**Crystals that contain hydrogen: volume per atom and band gap**

The workflow computed volume per atom and band gap for 7 crystals that contain hydrogen. It used rSCAN as the method and VASP as the program. The results are collected in the following table. Unlike the other values, the mean atomic mass requires no calculation. The formula determines it.

\begin{tabular}{lrrr}
\hline
crystal & volume per atom (Å³) & band gap (eV) & mean atomic mass (u) \\
\hline
Ba2H3NO6 (P-62m) & 13.28 & 3.08 & 32 \\
BaSrH3NO6 (P-6) & 12.16 & 3.18 & 28 \\
YHO2 (Pnma) & 11.95 & 5.38 & 30 \\
YbH2 (Pnma) & 10.91 & 3.43 & 58 \\
ScHO2 (Pnma) & 9.83 & 5.21 & 19 \\
GaHO2 (Pnma) & 8.18 & 4.31 & 26 \\
LiHF2 (R-3m) & 8.14 & 9.14 & 11 \\
\hline
\end{tabular}

- The data show an inverse tendency. A larger band gap generally comes with a smaller volume per atom.
- Compare YHO2 with GaHO2. The band gap is 5.38 eV for YHO2 and 4.31 eV for GaHO2, so it is larger for YHO2. The volume per atom is 11.95 Å³ for YHO2 and 8.18 Å³ for GaHO2, which is larger for YHO2.
- The volume per atom is largest for Ba2H3NO6 (13.28 Å³) and smallest for LiHF2 (8.14 Å³).